Point defects in crystals that contain nitrogen and their outward shift of the neighbours, maximum shift of a host atom and density of states near the Fermi level

The calculations cover 11 point defects in crystals that contain nitrogen. They were run with PBEsol in VASP. The table collects the resulting outward shift of the neighbours, maximum shift of a host atom and density of states near the Fermi level.

```
crystal    crystal structure                                      defect  mean outward shift of neighbours (Å)  max. shift of a host atom (Å)  DOS within 0.4 eV of the Fermi level (states/eV per atom)
TiTa2N3               I4/mmm         Ti-on-Ta antisite, cell of 30 atoms                                -0.030                          0.052                                                      0.415
Hf2TiCN2               P-3m1                Ti vacancy, cell of 23 atoms                                 0.099                          0.100                                                      0.205
Ti2AlN              P6_3/mmc                 N vacancy, cell of 31 atoms                                 0.055                          0.056                                                      0.548
HfTiCN                P4/mmm                 N vacancy, cell of 31 atoms                                 0.128                          0.154                                                      0.269
Hf3CN2                 P-3m1                 N vacancy, cell of 23 atoms                                 0.040                          0.042                                                      0.271
AlGa3AsN3               P3m1  Ga vacancy (next to 4 N), cell of 31 atoms                                 0.140                          0.568                                                      0.097
AlGaAsN                 P3m1                Ga vacancy, cell of 35 atoms                                 0.153                          0.435                                                      0.122
Hf4TiN5                 C2/m  N vacancy (next to 6 Hf), cell of 29 atoms                                 0.035                          0.042                                                      0.361
Ti2NbN3               I4/mmm                Nb vacancy, cell of 29 atoms                                 0.016                          0.107                                                      0.379
Nb2N                   P-31m   N vacancy (site 1 of 2), cell of 26 atoms                                 0.015                          0.019                                                      0.517
AlGaPN                  Pmm2          Ga-on-P antisite, cell of 32 atoms                                 0.137                          0.336                                                      0.151
```

- Crystals with a higher density of states near the Fermi level mostly have a smaller outward shift of the neighbours. This is a tendency, not a strict rule.
- Compare the N vacancy in Ti2AlN with the Nb vacancy in Ti2NbN3. The density of states near the Fermi level of the N vacancy in Ti2AlN is higher, 0.548 states/eV per atom against 0.379 states/eV per atom. But the outward shift of the neighbours of the N vacancy in Ti2AlN is larger, 0.055 Å against 0.016 Å.
- Split the table into two groups. The 3 crystals that contain gallium average 0.123 states/eV per atom in density of states near the Fermi level. The rest average 0.371 states/eV per atom.